Calculated longitudinal speed of sound and elastic constant C11 for crystals that contain phosphorus

We use VASP to calculate, with PBEsol, the longitudinal speed of sound and elastic constant C11 of 9 crystals that contain phosphorus. The table collects the results.

\begin{tabular}{lrrr}
\hline
crystal & structure & longitudinal speed of sound (km/s) & C11 (GPa) \\
\hline
CsCdP & P4/nmm & 2.9 & 63 \\
MgZnPI & P3m1 & 3.5 & 66 \\
In4SbAs2P & P3m1 & 3.9 & 86 \\
AlTlAsP & R3m & 4.3 & 113 \\
GaIn2As2P & I-4m2 & 4.5 & 112 \\
Ru2P & antifluorite & 6.1 & 458 \\
Al2Ga3InP6 & P-4m2 & 6.2 & 153 \\
TaNbMoP3 & R3 & 6.8 & 316 \\
NbP & I4\_1md & 7.3 & 345 \\
\hline
\end{tabular}

Where the longitudinal speed of sound is higher, the elastic constant C11 tends to be higher too. TaNbMoP3 and Ru2P break the tendency. The longitudinal speed of sound is higher for TaNbMoP3 (6.8 km/s, against 6.1 km/s), while the elastic constant C11 is lower for TaNbMoP3 (316 GPa, against 458 GPa). With a longitudinal speed of sound of 6.1 km/s for Ru2P and 6.2 km/s for Al2Ga3InP6, the two are close. Their elastic constant C11 is not: 458 GPa and 153 GPa.